Below are minimum direct gaps of 9 crystals that contain cadmium. None of the values is measured. They were computed in Elk with RPBE. Before these calculations, each structure was relaxed with PBEsol. Mean atomic mass is derived from the formula. It is not an output of the calculations.

| crystal | structure | mean atomic mass (u) | minimum direct gap (eV) |
|---|---|---|---|
| CdTe | wurtzite | 120.0 | 0.94 |
| CdS | wurtzite | 72.2 | 1.41 |
| ZnCd3SeS3 | R3m | 72.2 | 1.31 |
| CdSe | wurtzite | 95.7 | 0.83 |
| Cd2PI | R3m | 95.7 | 0.28 |
| CsCdF3 | cubic perovskite | 60.5 | 4.72 |
| Cd2SeS | P-4m2 | 84.0 | 0.99 |
| CdZnS2 | P-4m2 | 60.5 | 1.68 |
| CdTe | zinc blende | 120.0 | 0.90 |

At the top of the minimum direct gap range is CsCdF3, with 4.72 eV. At the bottom is Cd2PI, with 0.28 eV. The mean atomic mass and the minimum direct gap tend to move in opposite directions. Crystals with a higher mean atomic mass mostly have a smaller minimum direct gap. CdTe (wurtzite) and CdSe form an exception. CdTe (wurtzite) has a higher mean atomic mass (120.0 u against 95.7 u). Its minimum direct gap is larger all the same (0.94 eV against 0.83 eV). Take CdS 1.41 eV, CdSe 0.83 eV, CdTe (wurtzite) 0.94 eV. Only one element differs, each a row further down the same group. The minimum direct gap shows no steady trend.